The table lists the elastic constant C13, bulk modulus and lattice parameter a of 7 crystals of space group P4/mmm that contain fluorine, calculated with PBEsol in the unnamed plane-wave code.

\begin{tabular}{lrrr}
\hline
crystal & C13 (GPa) & bulk modulus (GPa) & a (Å) \\
\hline
TiSF2 & 26 & 102 & 3.8784 \\
HfSF2 & 14 & 101 & 4.1269 \\
ZrSF2 & 14 & 95 & 4.1574 \\
YInF6 & 17 & 83 & 4.2483 \\
K2MnCoF6 & 48 & 74 & 4.0737 \\
BaYSe2F & 17 & 60 & 5.5284 \\
SnSF2 & 1 & 60 & 4.1952 \\
\hline
\end{tabular}

The series TiSF2 102 GPa, ZrSF2 95 GPa, HfSF2 101 GPa, in which one element is exchanged down its group, shows the bulk modulus rising at some steps and falling at others. On the whole, the lattice parameter a is smaller where the bulk modulus is higher, although the tendency is not strict. One departure from this is found for ZrSF2 compared with K2MnCoF6. The bulk modulus is higher for ZrSF2 (95 GPa against 74 GPa), but the lattice parameter a is larger (4.1574 Å against 4.0737 Å).